Calculated ionisation energy and band gap of films with (100) faces

We compute the ionisation energy and band gap of 10 films with (100) faces with r2SCAN+rVV10, using VASP 6.6.1, and collect the results in the table below. All calculations use structures that we first relax with PBEsol.

| crystal | crystal structure | film | ionisation energy (eV) | band gap (eV) |
|---|---|---|---|---|
| SnPb4Se5(100) | I4/mmm | 8.6 Å | 4.6 | 1.0 |
| MgHg4Te5(100) | I-4m2 | 9.2 Å | 5.2 | 1.1 |
| Bi2Se3(100) | Pnma | 11.7 Å | 5.5 | 1.2 |
| SiSn(100) | Ama2 | 4.2 Å, H-capped | 5.2 | 2.1 |
| Mg5TeS4(100) | I-4m2 | 8.3 Å | 5.3 | 2.4 |
| Ga2O3(100) | C2/m | 17.9 Å | 7.4 | 2.9 |
| ZrO2(100) | P4_2/nmc | 9.0 Å | 5.4 | 3.5 |
| YbH2(100) | Pnma | 11.3 Å | 5.8 | 3.5 |
| HfTiO4(100) | C2 | 9.7 Å | 8.0 | 3.5 |
| SiO2(100) | rutile | 4.2 Å | 9.3 | 5.4 |

The ionisation energy and the band gap follow a common trend: where the ionisation energy is higher, the band gap is usually larger too. Bi2Se3(100) and Mg5TeS4(100) illustrate a departure: the ionisation energy is 5.5 eV for Bi2Se3(100) and 5.3 eV for Mg5TeS4(100), but the band gap of Bi2Se3(100) (1.2 eV) is smaller than that of Mg5TeS4(100) (2.4 eV).